## Properties of crystals of the CsCl type: lattice parameter a and formation energy

This table gives calculated lattice parameter a and formation energy for 9 crystals of the CsCl type. The calculations used PET-MAD-S 1.6 and were run in UPET 0.3.1.

```
crystal   a (Å)  formation energy (eV/atom)
AuPt     3.2133                        0.12
CdCu     3.1551                        0.05
CdAg     3.3481                       -0.07
CdAu     3.3521                       -0.20
ZnAu     3.1482                       -0.22
LiAu     3.1070                       -0.54
CaPd     3.5007                       -0.68
TiRu     3.0735                       -0.85
TlCl     3.8393                       -1.20
```

The highest formation energy belongs to AuPt (0.12 eV/atom), the lowest to TlCl (-1.20 eV/atom). The formation energy and the lattice parameter a of these crystals show no evident connection. Along CdCu 0.05 eV/atom, CdAg -0.07 eV/atom, CdAu -0.20 eV/atom, where a single element is exchanged for the one below it in the periodic table, every step brings a decrease in formation energy.